### Computed surface energy and maximum atomic spin moment of films with (110) faces

Listed here are 9 films with (110) faces, each with its surface energy and maximum atomic spin moment as calculated in SIESTA at the PBE level.

```json
[
  {"crystal": "Fe3C2(110)", "crystal structure": "I4/mmm", "film": "6.0 Å", "surface energy (J/m²)": 0.8, "max. spin moment of an atom (μB)": 2.352},
  {"crystal": "TiTaCoRu(110)", "crystal structure": "P4mm", "film": "4.4 Å", "surface energy (J/m²)": 2.2, "max. spin moment of an atom (μB)": 0.001},
  {"crystal": "VAlCoCu(110)", "crystal structure": "P4mm", "film": "7.8 Å", "surface energy (J/m²)": 2.0, "max. spin moment of an atom (μB)": 0.230},
  {"crystal": "FeCo4(110)", "crystal structure": "I4/mmm", "film": "7.1 Å", "surface energy (J/m²)": 2.8, "max. spin moment of an atom (μB)": 2.967},
  {"crystal": "MnNi2Sn(110)", "crystal structure": "Heusler", "film": "8.6 Å", "surface energy (J/m²)": 1.5, "max. spin moment of an atom (μB)": 4.108},
  {"crystal": "MnCoSb(110)", "crystal structure": "half-Heusler", "film": "4.1 Å", "surface energy (J/m²)": 1.4, "max. spin moment of an atom (μB)": 3.478},
  {"crystal": "FeCoPd2(110)", "crystal structure": "Pmmm", "film": "4.4 Å", "surface energy (J/m²)": 1.7, "max. spin moment of an atom (μB)": 3.220},
  {"crystal": "FeCo2Ge(110)", "crystal structure": "Heusler", "film": "8.1 Å", "surface energy (J/m²)": 1.8, "max. spin moment of an atom (μB)": 3.065},
  {"crystal": "Cs2TlFeF6(110)", "crystal structure": "Fm-3m", "film": "6.6 Å", "surface energy (J/m²)": 0.2, "max. spin moment of an atom (μB)": 4.119}
]
```

Of all the crystals in the table, FeCo4(110) has the highest surface energy at 2.8 J/m², while Cs2TlFeF6(110) has the lowest at 0.2 J/m². The surface energy and the maximum atomic spin moment broadly move in opposite directions here, with a higher surface energy typically paired with a smaller maximum atomic spin moment. FeCoPd2(110) and Fe3C2(110) break the pattern: FeCoPd2(110) has the higher surface energy of the two (1.7 J/m² versus 0.8 J/m²), and still its maximum atomic spin moment (3.220 μB) is larger than that of Fe3C2(110) (2.352 μB). Splitting the table helps here: the 6 crystals that contain cobalt reach a mean surface energy of 2.0 J/m², and the remaining ones 0.8 J/m².